Using r2SCAN in the unnamed code, we calculated the lattice thermal conductivity at 300 K, formation energy and mean nearest-neighbour distance of 10 crystals that contain arsenic, and the results are collected in the table below. The figure for mean atomic mass is no product of the calculations: the formula fixes it.

\begin{tabular}{lrrrrr}
\hline
crystal & structure & lattice thermal conductivity at 300 K (W/(m K)) & mean atomic mass (u) & formation energy (eV/atom) & mean nearest-neighbour distance (Å) \\
\hline
In4Sb3As & Amm2 & 11 & 112.4 & -0.26 & 2.7475 \\
GaIn6As7 & R3m & 17 & 91.6 & -0.39 & 2.6017 \\
Ga2In5As7 & R3m & 15 & 88.4 & -0.39 & 2.5661 \\
AlGa3Bi2As2 & Cmm2 & 14 & 100.5 & -0.19 & 2.5596 \\
AlGaBiAs & P3m1 & 9 & 95.2 & -0.20 & 2.5576 \\
Al5InAs6 & P3m1 & 33 & 58.3 & -0.57 & 2.4738 \\
GaAs & wurtzite & 39 & 72.3 & -0.45 & 2.4513 \\
ZnSnAsP & I2\_12\_12\_1 & 24 & 72.5 & -0.26 & 2.4428 \\
Cu2AgAsSe4 & I-42m & 1 & 78.2 & -0.17 & 2.4298 \\
GaAs & Pa-3 & 15 & 72.3 & -0.29 & 2.4137 \\
\hline
\end{tabular}

No crystal in the table has a lattice thermal conductivity at 300 K above that of GaAs (wurtzite), which comes to 39 W/(m K), and none falls below that of Cu2AgAsSe4, at 1 W/(m K). Where the lattice thermal conductivity at 300 K is higher, the formation energy is usually lower. One pair that breaks the pattern is ZnSnAsP and Ga2In5As7. Although ZnSnAsP has a higher lattice thermal conductivity at 300 K (24 W/(m K), compared with 15 W/(m K) for Ga2In5As7), its formation energy is higher (-0.26 eV/atom, compared with -0.39 eV/atom).